All the values in the table below come from calculations, not measurements: PBE in VASP was used to work out the shear modulus, elastic constant C12, density and elastic constant C11 of 6 crystals of four elements.

```
crystal            shear modulus (GPa)  C12 (GPa)  density (g/cm³)  C11 (GPa)
GaBSbP (R3m)                        62      39.72              4.9     175.95
Li2NbVO6 (R-3)                     100      57.58              4.2     277.96
BaSrTi2O6 (Fm-3m)                  108     101.35              5.4     294.77
CaTiTeO2 (P4/mmm)                   48     112.06              4.5     224.56
ScAlBi2O6 (P-6m2)                   45     125.55              6.9     178.26
GaInB2N4 (P-42m)                   131     153.34              5.8     333.06
```

Broadly speaking, where the density is higher, the elastic constant C12 is higher as well. Compared with Li2NbVO6, GaBSbP has the higher density (4.9 g/cm³ against 4.2 g/cm³), yet its elastic constant C12 of 39.72 GPa is lower than the 57.58 GPa of Li2NbVO6.